**Computed band gaps for a set of crystals of space group R3c that contain oxygen**

Calculated values of the band gaps are presented for 9 crystals of space group R3c that contain oxygen. The calculations were carried out with SIESTA at the WC level. Structural relaxation was carried out beforehand at the PBEsol level. The mean atomic mass is not a calculated quantity but follows directly from the chemical formula.

| crystal | mean atomic mass (u) | band gap (eV) |
|---|---|---|
| AlBiO3 | 56.8 | 2.76 |
| VRuO3 | 40.0 | 0.00 |
| AlInO3 | 38.0 | 2.40 |
| ScAlO3 | 24.0 | 4.72 |
| AlGaO3 | 28.9 | 3.85 |
| RuBiO3 | 71.6 | 0.00 |
| RuSbO3 | 54.2 | 0.00 |
| LiNbO3 | 29.6 | 3.39 |
| LiTaO3 | 47.2 | 3.64 |

The mean band gap is 0.00 eV for the 3 crystals that contain ruthenium and 3.46 eV for all others. The mean atomic mass and the band gap broadly move in opposite directions: where the former is higher, the latter is usually smaller. AlBiO3 and VRuO3 run counter to this tendency. The mean atomic mass of AlBiO3 (56.8 u) exceeds that of VRuO3 (40.0 u), whereas the band gap of AlBiO3 (2.76 eV) is larger than that of VRuO3 (0.00 eV). Likewise, LiTaO3 exceeds AlInO3 in mean atomic mass, with a higher value of 47.2 u against 38.0 u, whilst its band gap of 3.64 eV is larger than the 2.40 eV obtained for AlInO3.